Distance to the site's neighbours, density of states near the Fermi level and change in volume per atom across a set of point defects in crystals that contain hafnium

Here we look at 10 point defects in crystals that contain hafnium. For each one, the distance to the site's neighbours, density of states near the Fermi level and change in volume per atom were computed with LDA, using VASP, and the results are collected in the table.

```
crystal,crystal structure,defect,mean distance to neighbours (Å),DOS within 0.4 eV of the Fermi level (states/eV per atom),change in volume (%)
ZrHfTiN3,P3m1,16.7% F,2.5083,0.4,10.2
Hf4C3N,Pm-3m,"Se-doped, cell of 32 atoms",2.4723,0.2,3.6
Zr2HfN3,P-3m1,16.7% F,2.5047,0.4,3.4
ZrHfCN,P3m1,"S-doped, cell of 36 atoms",2.4331,0.3,2.5
ZrHf3N4,Imm2,6.67% Bi,2.4306,0.2,2.0
Zr3Hf,P6_3/mmc,16.7% Na,3.1532,1.1,0.5
HfWN,P31m,11.1% C,2.1556,0.3,0.3
Zr2Hf5N7,Immm,14.3% O,2.2738,0.3,-0.1
HfC,rock salt,6.25% Nb,2.2543,0.2,-0.7
HfTiN2,P4/mmm,25% W,2.1563,0.4,-1.9
```

Sort the rows by change in volume per atom and the distance to the site's neighbours mostly climbs along with it, so a larger change in volume per atom usually means a larger distance to the site's neighbours. Se-doped Hf4C3N and Zr3Hf with 16.7% Na run against this tendency. Se-doped Hf4C3N has the larger change in volume per atom of the two (3.6 % and 0.5 %), while its distance to the site's neighbours is smaller (2.4723 Å and 3.1532 Å). We can also point to HfWN with 11.1% C and HfC with 6.25% Nb as an exception. The values of change in volume per atom are 0.3 % and −0.7 %, so HfWN with 11.1% C has the larger change in volume per atom. Its distance to the site's neighbours, though, is smaller than that of HfC with 6.25% Nb, with 2.1556 Å against 2.2543 Å. For change in volume per atom, the table runs from −1.9 % for HfTiN2 with 25% W up to 10.2 % for ZrHfTiN3 with 16.7% F.